Crystals of 5 elements: effective electron mass, formation energy and band gap

The calculations used PBEsol as implemented in VASP 6.6.1. They were carried out for 10 crystals of 5 elements. The table gives the resulting effective electron mass, formation energy and band gap. Mean atomic masses come from the formulas alone. No calculation was needed for them.

| crystal | structure | mean atomic mass (u) | electron mass (mₑ) | formation energy (eV/atom) | band gap (eV) |
|---|---|---|---|---|---|
| Li4ZrTiSi2O10 | P4mm | 21 | 1.9 | −2.84 | 3.26 |
| Cs3RbLi2In2F12 | R3m | 48 | 0.6 | −2.77 | 5.40 |
| K2NaLiTa4O12 | Amm2 | 51 | 0.4 | −2.74 | 2.23 |
| Sr3CaTi2Pb2O12 | P-4 | 50 | 0.4 | −2.51 | 1.76 |
| NaGaSiGeO6 | C2 | 29 | 0.4 | −2.20 | 3.52 |
| CsKAgSbCl6 | P4/nmm | 61 | 0.4 | −1.30 | 1.13 |
| BaSrHfSnO6 | P4/nmm | 62 | 0.3 | −2.90 | 2.47 |
| Rb2SrSnIBr5 | Pmmm | 90 | 0.2 | −1.60 | 1.12 |
| MgZnCdHgS4 | P3 | 66 | 0.1 | −0.73 | 1.05 |
| Al4GaInSb2As4 | Cm | 70 | 0.1 | −0.26 | 0.73 |

Crystals with a higher mean atomic mass mostly have a smaller band gap. Cs3RbLi2In2F12 and Li4ZrTiSi2O10 go against this tendency. Cs3RbLi2In2F12 has the higher mean atomic mass, 48 u against 21 u. Yet its band gap is larger, 5.40 eV against 3.26 eV.

BaSrHfSnO6 and Sr3CaTi2Pb2O12 likewise contradict the tendency. Of the two, BaSrHfSnO6 has the higher mean atomic mass (62 u versus 50 u). The band gap of BaSrHfSnO6 (2.47 eV) is still larger than that of Sr3CaTi2Pb2O12 (1.76 eV). The mean band gap is 3.63 eV for the 3 crystals that contain lithium. For the rest it is 1.68 eV.